Table of density and mean nearest-neighbour distance for crystals of space group I-42d that contain nitrogen

The table below lists the density and mean nearest-neighbour distance of 13 crystals of space group I-42d that contain nitrogen, all calculated with r2SCAN in VASP.

| crystal | density (g/cm³) | mean nearest-neighbour distance (Å) |
|---|---|---|
| ScInN2 | 5.168 | 2.1228 |
| MgSnN2 | 5.094 | 2.0800 |
| CuSbN2 | 6.642 | 2.0432 |
| GeSnN2 | 6.301 | 2.0404 |
| CdGeN2 | 6.734 | 1.9675 |
| ScAlN2 | 3.361 | 1.9588 |
| TiZnN2 | 4.886 | 1.9547 |
| MgGeN2 | 4.425 | 1.9232 |
| CaSiN2 | 3.322 | 1.9217 |
| MgSiN2 | 3.167 | 1.8348 |
| Ge2SiN4 | 5.092 | 1.7703 |
| LiPN2 | 2.953 | 1.7486 |
| MgCN2 | 1.949 | 1.4279 |

Broadly, where the mean nearest-neighbour distance is larger, the density is higher too. ScInN2 and CdGeN2 run against this pattern. ScInN2 has the larger mean nearest-neighbour distance (2.1228 Å vs. 1.9675 Å), and still its density, 5.168 g/cm³, is lower than the 6.734 g/cm³ found for CdGeN2. The tendency also fails for ScAlN2 compared with Ge2SiN4. The mean nearest-neighbour distance of ScAlN2 is larger (1.9588 Å against 1.7703 Å), and yet its density is lower than that of Ge2SiN4 (3.361 g/cm³ against 5.092 g/cm³). Of the crystals listed, 4 contain germanium. Their density averages 5.638 g/cm³, against 4.060 g/cm³ for the remaining ones. With a nearly equal mean nearest-neighbour distance (1.7703 Å versus 1.7486 Å), Ge2SiN4 and LiPN2 still have a markedly different density, 5.092 g/cm³ versus 2.953 g/cm³.